Here are 6 crystals of space group R-3 with their effective electron mass, volume per atom and minimum direct gap. None of these numbers were measured. They come from HSE06+D3 calculations run in VASP 6.6.1.

| crystal | electron mass (mₑ) | volume per atom (Å³) | minimum direct gap (eV) |
|---|---|---|---|
| SiBiTe3 | 0.149 | 33.7 | 1.34 |
| Se | 0.592 | 29.6 | 2.64 |
| GeBr3 | 1.287 | 38.7 | 3.93 |
| S | 1.300 | 26.0 | 3.51 |
| GeI3 | 1.475 | 46.6 | 3.01 |
| GeCl3 | 1.486 | 33.0 | 4.89 |

Crystals with a larger minimum direct gap mostly have a larger effective electron mass as well. The rule is not strict, though. Not every crystal fits. GeBr3 has a larger minimum direct gap than GeI3, 3.93 eV against 3.01 eV. Yet its effective electron mass is smaller, 1.287 mₑ against 1.475 mₑ.